Effective electron mass and mean nearest-neighbour distance in a set of crystals that contain sulfur

The table gives calculated effective electron mass and mean nearest-neighbour distance for 17 crystals that contain sulfur. The calculations were done in VASP at the r2SCAN level.

| crystal | structure | electron mass (mₑ) | mean nearest-neighbour distance (Å) |
|---|---|---|---|
| La3Lu4ScS12 | Pm | 2.7 | 2.663 |
| BaTiS3 | P3m1 | 1.0 | 2.589 |
| LiYSO | P3m1 | 0.8 | 2.169 |
| LaCuSO | P4/nmm | 0.6 | 2.381 |
| Ca2SO | Pmma | 0.6 | 2.564 |
| CsCu3S2 | P-3m1 | 0.5 | 2.396 |
| ZrSO | P4/nmm | 0.4 | 2.381 |
| Na3AgGe2S6 | P1 | 0.4 | 2.361 |
| Li2GaInS4 | I-4 | 0.4 | 2.345 |
| B2CS | I-42d | 0.4 | 1.726 |
| Rb2Li2SeS | P2_1/m | 0.3 | 2.805 |
| Na4TiZn2SnSe6S2 | Cm | 0.3 | 2.520 |
| AlGaAg2S4 | P222_1 | 0.2 | 2.339 |
| BeHgS2 | R3m | 0.2 | 2.202 |
| MgZn2Hg2S5 | Imm2 | 0.2 | 2.393 |
| Zn2CdSe2S | P1 | 0.1 | 2.421 |
| MgZnHg6Se2S6 | Cm | 0.1 | 2.482 |

Comparing the effective electron mass with the mean nearest-neighbour distance does not show a clear pattern for these crystals. The largest mean nearest-neighbour distance we found belongs to Rb2Li2SeS, at 2.805 Å. The smallest belongs to B2CS, at 1.726 Å.